Computed gap between filled and empty levels and defect formation energy for sulfur vacancies

Using rev-vdW-DF2 as implemented in VASP 6.6.1, we computed the gap between filled and empty levels and defect formation energy of 18 sulfur vacancies. The table below summarizes these values.

```
crystal	crystal structure	defect	gap between filled and empty levels (eV)	defect formation energy (eV)
MnPS3	C2/m	S vacancy (site 1 of 2), cell of 29 atoms	0.759	1.238
MnC2S2N2	P-1	S vacancy, cell of 27 atoms	0.876	1.445
Mo4Se5S3	P3m1	S vacancy (site 3 of 3), cell of 35 atoms	0.000	3.415
WMoTe3S	P3m1	S vacancy, +2.4% biaxial strain in the (0001) plane, cell of 23 atoms	0.000	3.620
Hf3TiS8	P2/m	S vacancy (site 2 of 3), cell of 23 atoms	0.000	3.016
Ga2NiS4	C2/m	S vacancy (4-fold site), cell of 27 atoms	0.000	1.594
Bi2Sb2Te3S3	R3m	S vacancy (site 1 of 3), cell of 29 atoms	0.060	1.966
NiPS3	C2/m	S vacancy (site 1 of 2), cell of 29 atoms	0.000	1.182
MoS2	P6_3/mmc	S vacancy, cell of 23 atoms	0.255	3.249
Mo4SeS7	P3m1	S vacancy (site 5 of 7), cell of 35 atoms	0.270	3.225
Al2SeS	P-6m2	S vacancy, cell of 31 atoms	0.673	3.919
TaReMo2S8	Pmm2	S vacancy (site 2 of 4), cell of 23 atoms	0.464	3.259
Mo2TeSeS2	P3m1	S vacancy (site 1 of 2), cell of 23 atoms	0.000	3.547
NbReW2S8	Pmm2	S vacancy (site 4 of 4), cell of 23 atoms	0.472	3.454
PdSeS	P2_1/c	S vacancy, cell of 23 atoms	0.000	2.119
WMo3Se4S4	Pm	S vacancy (site 4 of 4), cell of 23 atoms	0.000	3.405
W2Mo2SeS7	P3m1	S vacancy (site 2 of 7), cell of 35 atoms	0.075	3.234
Ga2SeS	R3m	S vacancy, cell of 27 atoms	0.624	3.159
```

The defect formation energy of the S vacancy in TaReMo2S8 (3.259 eV) is close to that of the S vacancy in W2Mo2SeS7 (3.234 eV), whereas their gap between filled and empty levels is clearly different (0.464 eV and 0.075 eV). The gap between filled and empty levels does not follow the defect formation energy in any evident way across this set. Of the entries, 3 crystals contain tellurium, and their mean gap between filled and empty levels is 0.020 eV, whereas the remaining crystals average 0.298 eV.